The table lists the volume per atom and band gap of 10 crystals of space group P-43m, calculated with LDA in VASP. The mean atomic mass is not a result of the calculations but follows from the formula. With LDA, volumes usually come out slightly too small and densities correspondingly slightly too high.

| crystal | volume per atom (Å³) | band gap (eV) | mean atomic mass (u) |
|---|---|---|---|
| Si3As4 | 20.83 | 0.19 | 54.85 |
| SiGe7 | 22.22 | 0.16 | 67.06 |
| Al4Sb3N | 22.51 | 0.00 | 60.90 |
| ZnHg3S4 | 23.11 | 0.00 | 99.42 |
| Al3InAs4 | 23.61 | 1.36 | 61.93 |
| Cd4TeS3 | 26.14 | 0.57 | 84.18 |
| ZnHg3Se4 | 26.41 | 0.00 | 122.88 |
| Cd4TeSe3 | 28.72 | 0.35 | 101.77 |
| Ga3InSb4 | 29.26 | 0.00 | 101.38 |
| ZnHg3Te4 | 31.85 | 0.00 | 147.19 |

The volume per atom ranges from 20.83 Å³ for Si3As4 to 31.85 Å³ for ZnHg3Te4. Crystals with a larger volume per atom tend to have a higher mean atomic mass as well. An exception is Ga3InSb4: its volume per atom is larger than that of ZnHg3Se4 (29.26 Å³ against 26.41 Å³), yet its mean atomic mass is lower (101.38 u against 122.88 u). The volume per atom increases at each step of the series ZnHg3S4 23.11 Å³, ZnHg3Se4 26.41 Å³, ZnHg3Te4 31.85 Å³, where a single element moves down its group.